For 10 crystals of space group Pmmm, degree of spin polarisation near the Fermi level, net spin moment per atom and Fermi velocity were calculated with r2SCAN, using VASP. The table gives the results. Geometries were taken from PBE relaxations done before these calculations.

| crystal | degree of spin polarisation (%) | net moment per atom (μB) | mean Fermi velocity (×10⁵ m/s) |
|---|---|---|---|
| Ni3Cu | 70.0 | 0.458 | 2.48 |
| FeNiAuPt | 68.1 | 1.133 | 3.15 |
| TiAlCoPt | 65.2 | 0.326 | 4.17 |
| FeNi2Pt | 59.0 | 1.231 | 3.30 |
| LiFeNiPt | 53.7 | 1.033 | 4.46 |
| MnFe2Ni | 52.0 | 2.440 | 3.74 |
| MnFe2Co | 50.3 | 2.622 | 3.86 |
| Mn2HgSn | 47.5 | 1.956 | 4.01 |
| MnCoNi2 | 44.6 | 1.706 | 4.22 |
| MnNiPdPt | 36.6 | 1.354 | 4.38 |

Mostly, the net spin moment per atom is smaller in crystals whose degree of spin polarisation near the Fermi level is higher. The tendency does not always hold. For MnFe2Ni, the degree of spin polarisation near the Fermi level is higher than for MnNiPdPt (52.0 % against 36.6 %), and still its net spin moment per atom is larger (2.440 μB against 1.354 μB). The degree of spin polarisation near the Fermi level ranges from 36.6 % for MnNiPdPt to 70.0 % for Ni3Cu.